### Table of outward shift of the neighbours, defect formation energy and maximum shift of a host atom for a set of titanium vacancies

The following table gives calculated values for 10 titanium vacancies. The outward shift of the neighbours, defect formation energy and maximum shift of a host atom were computed with LDA, and all runs were performed with GPAW 26.7.0.

| crystal | crystal structure | defect | mean outward shift of neighbours (Å) | defect formation energy (eV) | max. shift of a host atom (Å) |
|---|---|---|---|---|---|
| TiTaNbC3 | I4mm | Ti vacancy, cell of 29 atoms | 0.06 | 6.500 | 0.1 |
| Y2Ti2SiGe | P4mm | Ti vacancy, cell of 23 atoms | -0.03 | 2.616 | 0.1 |
| Hf3Ti2Ga3 | P6_3/mcm | Ti vacancy, cell of 31 atoms | -0.03 | 3.016 | 0.1 |
| TiVSi4 | P2/c | Ti vacancy, cell of 23 atoms | -0.04 | 3.415 | 0.1 |
| HfTi3Si8 | C222 | Ti vacancy (site 1 of 2), cell of 23 atoms | -0.04 | 4.117 | 0.1 |
| Zr3TiC4 | Pm-3m | Ti vacancy, cell of 31 atoms | 0.18 | 8.559 | 0.2 |
| KLaTi2O6 | P4/mmm | Ti vacancy, cell of 39 atoms | 0.10 | 15.834 | 0.2 |
| TiNbO4 | Cmmm | Ti vacancy, cell of 23 atoms | 0.18 | 5.040 | 0.2 |
| BaSrTi2O6 | Cm | Ti vacancy (site 1 of 2), cell of 29 atoms | 0.11 | 15.663 | 0.2 |
| TiC | zinc blende | Ti vacancy, cell of 31 atoms | 0.35 | 8.357 | 0.3 |

For the 3 entries that contain silicon, the mean outward shift of the neighbours amounts to -0.04 Å, as against 0.14 Å for the remainder. A larger maximum shift of a host atom is, for the most part, accompanied by a larger outward shift of the neighbours.

Each defect is taken to be neutral, and its energy refers to exchange of atoms with the pure elements.